**Calculated ionisation energy, minimum direct gap and electron affinity for sheets that contain germanium**

The table below lists the ionisation energy, minimum direct gap and electron affinity of 6 sheets that contain germanium, all calculated with PBE0@PBE in GPAW. The crystal structures had been relaxed beforehand with PBE+D3(BJ).

```
crystal          form  ionisation energy (eV)  minimum direct gap (eV)  electron affinity (eV)
NaGeI3       2 layers                   6.836                     4.16                     2.7
Ge2AsP   single layer                   6.039                     2.90                     3.2
GeSnS4       2 layers                   7.395                     2.57                     5.1
SiGe5P6      2 layers                   5.495                     2.11                     3.6
SiGeP2       2 layers                   5.618                     2.25                     3.4
GeP      single layer                   6.281                     3.13                     3.3
```

On the whole, the minimum direct gap was smaller where the electron affinity was larger, although the tendency was not strict. GeSnS4 did not follow this tendency. Its electron affinity was larger than that of SiGe5P6 (5.1 eV against 3.6 eV), yet its minimum direct gap was larger, at 2.57 eV against 2.11 eV. Of the crystals in the table, GeSnS4 had the largest electron affinity, at 5.1 eV, and NaGeI3 the smallest electron affinity, at 2.7 eV.